Point defects in crystals that contain oxygen: maximum gap near the Fermi level and maximum atomic spin moment from calculation

Each of the 8 point defects in crystals that contain oxygen in this table has its maximum gap near the Fermi level and maximum atomic spin moment from a WC calculation run in FLEUR. The structures themselves come from an earlier relaxation with PBEsol.

```
crystal    crystal structure                                          defect  max. gap near the Fermi level (eV)  max. spin moment of an atom (μB)
TiO2                    Imma  12.5% N, +3% biaxial strain in the (100) plane                                0.80                              0.48
Sc2O3                  P-3m1                                         11.1% N                                2.54                              0.59
ZrHfO4                P2_1/m                                         12.5% F                                3.56                              0.25
NiO                     R-3m                      Li-doped, cell of 28 atoms                                0.63                              1.32
ScAlGa2O6                 R3                                         16.7% N                                2.66                              0.49
SnO2                P4_2/mnm                    Sn vacancy, cell of 23 atoms                                1.18                              0.56
Ca6PtO8                Fm-3m               Li interstitial, cell of 31 atoms                                1.41                              0.43
BaSnO3      cubic perovskite                                          25% Fe                                0.41                              3.19
```

No other crystal in the table reaches the maximum atomic spin moment of BaSnO3 with 25% Fe, 3.19 μB, and none falls below that of ZrHfO4 with 12.5% F, 0.25 μB. In most rows, maximum gap near the Fermi level and maximum atomic spin moment pull in opposite directions: a larger maximum gap near the Fermi level usually comes with a smaller maximum atomic spin moment. The rule does not hold for every pair. Sc2O3 with 11.1% N has a larger maximum gap near the Fermi level than TiO2 with 12.5% N (2.54 eV against 0.80 eV), yet a larger maximum atomic spin moment (0.59 μB against 0.48 μB).